Table of gap between filled and empty levels and maximum atomic spin moment for point defects in crystals that contain silicon

Below, 7 point defects in crystals that contain silicon are listed together with their gap between filled and empty levels and maximum atomic spin moment. All values were obtained from calculations with PBEsol in VASP. Prior to these calculations, the structures were relaxed with PBE.

| crystal | crystal structure | defect | gap between filled and empty levels (eV) | max. spin moment of an atom (μB) |
|---|---|---|---|---|
| Si3GeO8 | Cmmm | 12.5% N | 0.5 | 0.55 |
| SiSnC2 | P3m1 | 11.1% Bi | 0.1 | 0.23 |
| SiO2 | C2 | Al-doped, cell of 24 atoms | 0.0 | 0.13 |
| HfSiC2 | Cm | Nb-doped, −1.5% biaxial strain in the (11-20) plane, cell of 32 atoms | 0.0 | 0.17 |
| SnSiO4 | C222_1 | N-doped, cell of 24 atoms | 0.9 | 0.56 |
| Si2GeO6 | C2 | 25% Al | 0.0 | 0.15 |
| Sc2Si2O7 | C2/m | Sb-doped, cell of 33 atoms | 0.5 | 0.20 |

The maximum atomic spin moment ranges from 0.13 μB for Al-doped SiO2 to 0.56 μB for N-doped SnSiO4. A larger maximum atomic spin moment is in general accompanied by a larger gap between filled and empty levels. An exception is formed by SiSnC2 with 11.1% Bi and Sb-doped Sc2Si2O7: SiSnC2 with 11.1% Bi has the larger maximum atomic spin moment (0.23 μB against 0.20 μB), yet its gap between filled and empty levels is smaller (0.1 eV against 0.5 eV). Although the maximum atomic spin moment is almost equal for Si3GeO8 with 12.5% N (0.55 μB) and N-doped SnSiO4 (0.56 μB), the gap between filled and empty levels differs markedly, being 0.5 eV and 0.9 eV respectively.